Films with (11-20) faces: band gap and ionisation energy

For 12 films with (11-20) faces, the band gap and ionisation energy given below were calculated at the LDA level using CP2K. Prior to these calculations, all structures were relaxed using r2SCAN.

```
crystal            crystal structure    film  band gap (eV)  ionisation energy (eV)
Si3C(11-20)                     P3m1   6.7 Å            0.2                   4.792
AlGa2As3(11-20)                 P3m1   6.0 Å            0.3                   5.225
MnZnS2(11-20)                   P3m1   5.8 Å            0.6                   5.041
InAgSe2(11-20)                  P3m1   8.6 Å            0.7                   5.607
CdSiSbN(11-20)                  P3m1   9.8 Å            0.7                   4.964
AlGa2In2P5(11-20)                R3m   7.9 Å            1.3                   5.533
MgHgTe2(11-20)                   R3m   9.2 Å            1.3                   5.561
CdPbSeS(11-20)                   R3m   8.1 Å            1.4                   5.035
NaSbO3(11-20)                    R-3  10.7 Å            2.0                   7.138
MgZn2Se3(11-20)                 P3m1   6.1 Å            2.1                   5.840
MgCdS2(11-20)                   P3m1   6.1 Å            2.4                   6.320
GaInF6(11-20)                    R-3   7.8 Å            3.2                  10.010
```

- The highest ionisation energy in the table belongs to GaInF6(11-20) (10.010 eV). The lowest belongs to Si3C(11-20) (4.792 eV).
- Ionisation energy and band gap broadly go together in this set, with a higher ionisation energy usually matched by a larger band gap.
- The tendency does not hold for InAgSe2(11-20) compared with CdPbSeS(11-20). Although the ionisation energy of InAgSe2(11-20) is higher, 5.607 eV as opposed to 5.035 eV, its band gap of 0.7 eV is smaller than the 1.4 eV of CdPbSeS(11-20).